The following table contains calculated values of the electron affinity, ionisation energy and band gap for 9 films with (100) faces. The calculations were performed in VASP with vdW-DF-cx. Structural relaxation was carried out in advance with PBEsol, not with the method used for the values reported here.

```
crystal          crystal structure                    film  electron affinity (eV)  ionisation energy (eV)  band gap (eV)
SnSiO4(100)                P-42_1m                   8.9 Å                    5.78                     7.8          2.015
SnPb2TeSe2(100)               Imm2                   8.7 Å                    4.00                     4.5          0.540
SiO2(100)                   rutile                  10.5 Å                    3.97                     8.7          4.776
KLaTi2O6(100)                I-42m                  10.9 Å                    3.84                     6.3          2.429
HfTiO4(100)                 Pmn2_1                   7.8 Å                    3.56                     7.5          3.891
SiSn(100)                     Imm2         8.4 Å, H-capped                    3.55                     4.6          1.087
YSc2In3N6(100)                   –  10 Å, Y at the surface                    3.32                     3.6          0.262
ZrO2(100)                 P4_2/nmc                   3.6 Å                    2.69                     6.2          3.541
CsCNO(100)                    Pnma                  11.7 Å                    1.85                     5.9          4.021
```

- A tendency is apparent: where the ionisation energy is higher, the band gap is usually larger as well.
- This does not hold for SnSiO4(100) and CsCNO(100). The ionisation energy is 7.8 eV for SnSiO4(100) and 5.9 eV for CsCNO(100), whereas the band gap is 2.015 eV for SnSiO4(100) and 4.021 eV for CsCNO(100), so that the band gap of SnSiO4(100) is smaller.
- The largest band gap in the table belongs to SiO2(100) (4.776 eV). The smallest belongs to YSc2In3N6(100) (0.262 eV).
- The 6 crystals that contain oxygen have a mean band gap of 3.446 eV, compared with 0.630 eV for the remaining crystals.